# A table of maximum atomic spin moments for crystals that contain nitrogen

We calculated the maximum atomic spin moments of 12 crystals that contain nitrogen with PW91, using FLEUR MaX-R8.1, and collect the results here. Structure relaxation had been done separately, with PBE. The mean atomic mass is included for reference and follows from the formula, not from any calculation.

```json
[
  {"crystal": "Mn2Ni2N", "structure": "Cmmm", "max. spin moment of an atom (μB)": 2.7, "mean atomic mass (u)": 48.3},
  {"crystal": "Mn3SnN", "structure": "R-3m", "max. spin moment of an atom (μB)": 2.5, "mean atomic mass (u)": 59.5},
  {"crystal": "Ti2CrCN2", "structure": "P-3m1", "max. spin moment of an atom (μB)": 2.3, "mean atomic mass (u)": 31.3},
  {"crystal": "CrW3N4", "structure": "R-3m", "max. spin moment of an atom (μB)": 2.5, "mean atomic mass (u)": 82.4},
  {"crystal": "MnIr3N", "structure": "Pm-3m", "max. spin moment of an atom (μB)": 4.1, "mean atomic mass (u)": 129.1},
  {"crystal": "ZrTi2TaVN5", "structure": "Imm2", "max. spin moment of an atom (μB)": 1.0, "mean atomic mass (u)": 48.9},
  {"crystal": "HfVN2", "structure": "P-3m1", "max. spin moment of an atom (μB)": 0.9, "mean atomic mass (u)": 64.4},
  {"crystal": "Mn2Co2N", "structure": "Cmmm", "max. spin moment of an atom (μB)": 2.5, "mean atomic mass (u)": 48.3},
  {"crystal": "Mn2Fe2N", "structure": "Cmmm", "max. spin moment of an atom (μB)": 2.2, "mean atomic mass (u)": 47.1},
  {"crystal": "Zr3VN4", "structure": "Pm-3m", "max. spin moment of an atom (μB)": 1.8, "mean atomic mass (u)": 47.6},
  {"crystal": "CrN", "structure": "I4/mmm", "max. spin moment of an atom (μB)": 2.2, "mean atomic mass (u)": 33.0},
  {"crystal": "TaCrN2", "structure": "Pmm2", "max. spin moment of an atom (μB)": 0.2, "mean atomic mass (u)": 65.2}
]
```

Of all the crystals listed, MnIr3N has the largest maximum atomic spin moment (4.1 μB) and TaCrN2 the smallest (0.2 μB). Sorting the crystals by maximum atomic spin moment does not put them in any recognizable order of mean atomic mass. Taking only the 5 crystals that contain manganese, the mean maximum atomic spin moment is 2.8 μB. The remaining crystals average 1.6 μB.